This step of the workflow collects the density, elastic constant C13 and density of states near the Fermi level of 8 crystals of space group I4/mmm, each calculated with PBE using Quantum ESPRESSO.

| crystal | density (g/cm³) | C13 (GPa) | DOS within 0.2 eV of the Fermi level (states/eV per atom) |
|---|---|---|---|
| ZrH2 | 5.62 | 107 | 0.21 |
| AgAuSn | 11.25 | 70 | 0.37 |
| TiH2 | 3.84 | 119 | 0.42 |
| SrSi2 | 2.79 | -4 | 0.43 |
| NiCuSn | 8.80 | 96 | 0.44 |
| AuPdSn | 11.97 | 89 | 0.46 |
| TiMo2 | 8.39 | 119 | 0.81 |
| Ca | 1.58 | 15 | 1.47 |

In this table, the elastic constant C13 and the density show no clear relation to each other.